# Poisson's ratio and density of crystals that contain gold

Table below has 9 crystals that contain gold. Columns: Poisson's ratio and density. All values calculated with optB88-vdW in CP2K.

```
crystal            Poisson's ratio  density (g/cm³)
AuSnAs (C2)                 0.2883              8.2
AuI (P4_2/ncm)              0.3110              8.1
Sc2AgAu (Heusler)           0.3434              8.3
AuCl (P4_2/ncm)             0.3489              7.7
AuSi (NiAs type)            0.4278             10.0
AuPt (P4/mmm)               0.4188             19.3
LiAu2 (CdI2 type)           0.3894             13.5
AuBr (P4_2/ncm)             0.3235              8.2
Ti3AuC (Pm-3m)              0.2515              8.0
```

For Poisson's ratio, AuSi is at the top with 0.4278 and Ti3AuC at the bottom with 0.2515. Trend: higher Poisson's ratio, higher density. It holds for most rows, not all. One case that does not fit: AuCl against AuSnAs. The Poisson's ratio of AuCl is higher (0.3489 against 0.2883). Its density is lower (7.7 g/cm³ against 8.2 g/cm³). Poisson's ratio along one group of the periodic table: AuCl 0.3489, AuBr 0.3235, AuI 0.3110. Steady fall.